For 13 silver-doped crystals that contain oxygen, we calculated the maximum atomic spin moment and maximum gap near the Fermi level using PBE as implemented in Quantum ESPRESSO, and the results are collected here.

```
crystal    crystal structure                                                               defect  max. spin moment of an atom (μB)  max. gap near the Fermi level (eV)
MgCdSn2O6                 R3                                           Ag-doped, cell of 40 atoms                             0.404                               0.548
Zn2SiO4                I-42d                                           Ag-doped, cell of 28 atoms                             0.370                               1.840
HfGeO4                  Cmmm                                           Ag-doped, cell of 24 atoms                             0.316                               1.377
LiCdPO4                   C2  Ag-doped, +1.6% biaxial strain in the (110) plane, cell of 35 atoms                             0.367                               2.439
Mg3Zn2O5                R-3m                                           Ag-doped, cell of 40 atoms                             0.367                               0.972
Si3GeO8                   C2                                           Ag-doped, cell of 24 atoms                             0.148                               2.338
AlInCdO4                 R3m                                           Ag-doped, cell of 28 atoms                             0.287                               0.542
ZnBeO2                 I-42d                                           Ag-doped, cell of 40 atoms                             0.311                               1.823
ZnHgC2O6                 R-3                                           Ag-doped, cell of 40 atoms                             0.329                               1.594
GeO2                      C2                                           Ag-doped, cell of 24 atoms                             0.184                               1.519
SiO2                   I-42d                                           Ag-doped, cell of 24 atoms                             0.741                               4.161
MgTiB2O6                 R-3                                           Ag-doped, cell of 40 atoms                             0.442                               1.834
Si2GeO6                   C2                                           Ag-doped, cell of 36 atoms                             0.171                               3.147
```

At the two ends of the maximum gap near the Fermi level range sit Ag-doped SiO2, with 4.161 eV, and Ag-doped AlInCdO4, with 0.542 eV. In this table, the maximum gap near the Fermi level and the maximum atomic spin moment show no clear relation.